**Calculated band gaps of crystals that contain yttrium**

Using PySCF 2.15.1 at the PBEsol level, we obtain the band gaps for 10 crystals that contain yttrium. The table below summarizes them. We take the crystal structures from relaxations carried out beforehand with r2SCAN. The calculations do not produce the mean atomic mass. We obtain it from the formula.

```
crystal           mean atomic mass (u)  band gap (eV)
Y5GaN6 (P-6m2)                   49.86          0.978
YS (rock salt)                   60.48          0.000
YSb (CsCl type)                 105.33          0.000
YAlIn2N4 (Pmm2)                  50.19          0.200
Y2Au2GeSn (P3m1)                127.18          0.000
Y3InP4 (Pm-3m)                   63.18          0.000
YSc4GaN6 (P2/m)                  35.21          0.221
YSc2AlN4 (Pmm2)                  32.73          0.232
YSc4InN6 (P2/m)                  38.97          0.434
YP (CsCl type)                   59.94          0.000
```

The table shows a general tendency for the band gap to drop as the mean atomic mass grows. One exception concerns Y5GaN6 and YSc4GaN6: Y5GaN6 has the higher mean atomic mass, 49.86 u compared with 35.21 u, but its band gap, 0.978 eV, is larger than the 0.221 eV of YSc4GaN6. For Y5GaN6 the mean atomic mass is 49.86 u, for YAlIn2N4 it is 50.19 u, almost the same. The band gap, in contrast, differs clearly: 0.978 eV and 0.200 eV.